The table below lists the volume per atom and effective electron mass of 9 crystals that contain titanium, all calculated with LDA+U in SIESTA 5.4.2.

| crystal | structure | volume per atom (Å³) | electron mass (mₑ) |
|---|---|---|---|
| HfTiPb2O6 | I4/m | 12.640 | 0.27 |
| SrCaTiSnO6 | Pmmm | 12.256 | 0.41 |
| Zr2TiSnO8 | I-4m2 | 12.533 | 0.80 |
| Ti2SnPb3O9 | P4mm | 12.606 | 0.81 |
| TiPbBi2O6 | R3 | 14.570 | 0.83 |
| Ca3Ti2SnO9 | Cmmm | 11.823 | 1.18 |
| Zr2TiPb3O9 | Pm | 13.485 | 1.51 |
| Hf2TiPb3O9 | Pm | 13.214 | 1.52 |
| MgTiO3 | R3c | 10.050 | 1.59 |

The volumes per atom and effective electron masses listed here do not follow each other in any evident way. For HfTiPb2O6 the volume per atom is 12.640 Å³ and the effective electron mass 0.27 mₑ. For Zr2TiSnO8 the values are 12.533 Å³ and 0.80 mₑ, so only the effective electron mass differs appreciably. The effective electron masses range from 0.27 mₑ for HfTiPb2O6 to 1.59 mₑ for MgTiO3.